For 9 crystals that contain strontium, we report the minimum direct gaps as obtained from calculations with PBEsol, run in PySCF. Structural relaxation was done in a separate, earlier step with r2SCAN, and the values here were computed on the resulting structures. The mean atomic mass listed here follows from the formula and is therefore independent of the calculations.

```
crystal,structure,minimum direct gap (eV),mean atomic mass (u)
SrSnO3,Imma,1.77,50.87
SrTiPb2O6,P4mm,1.39,64.59
Sr2ZrHfO6,Fm-3m,3.42,54.09
SrSnO3,cubic perovskite,1.85,50.87
SrCa2N2,P-3m1,1.81,39.16
SrSnO3,I4/mcm,1.68,50.87
BaSrTi2O6,Cm,2.28,41.67
Sr2HfGeO6,Fm-3m,4.47,52.24
SrCaZr2O6,Cmmm,3.27,40.61
```

The mean atomic masses do not follow the minimum direct gaps in any clear way across this set. Taken together, the 3 crystals in the table that contain tin reach a mean minimum direct gap of 1.77 eV, while the others average 2.77 eV.